Below are mean nearest-neighbour distance and surface energy for 12 films that contain tantalum. All numbers come from our own SevenNet-l3i5 calculations in SevenNet.

```
crystal          crystal structure    film  mean nearest-neighbour distance (Å)  surface energy (J/m²)
TaVO4(100)                   I-4m2   7.7 Å                                 1.93                  0.758
TiTaO4(010)                   Cmmm  10.2 Å                                 1.96                  0.546
ScZrTaO6(100)               P4_2nm   9.6 Å                                 1.98                  1.039
YTaO4(010)                    P2/c  16.3 Å                                 1.98                  0.586
TaC(110)               zinc blende   3.4 Å                                 2.03                  2.026
TaVC2(110)                  P4/mmm   4.3 Å                                 2.07                  1.716
Ba2LaTaO6(010)                C2/m   6.1 Å                                 2.14                  0.843
ScTaFeCo(110)                 P4mm   4.3 Å                                 2.40                  1.387
TiTaSi2Ge2(110)               F222   6.3 Å                                 2.48                  1.573
Ta2NbSi6(001)                 C222   6.6 Å                                 2.62                  1.729
TaSi2(0001)                 P6_222   4.4 Å                                 2.64                  1.601
TaNbW2Mo2(010)                Amm2   9.0 Å                                 2.73                  2.420
```

The surface energy spans from 0.546 J/m² for TiTaO4(010) to 2.420 J/m² for TaNbW2Mo2(010). The surface energy and the mean nearest-neighbour distance tend to rise together here: a higher surface energy usually comes with a larger mean nearest-neighbour distance. Compare TaC(110) with TiTaSi2Ge2(110): the surface energy of TaC(110) is higher (2.026 J/m² against 1.573 J/m²), and still its mean nearest-neighbour distance is smaller, at 2.03 Å against 2.48 Å.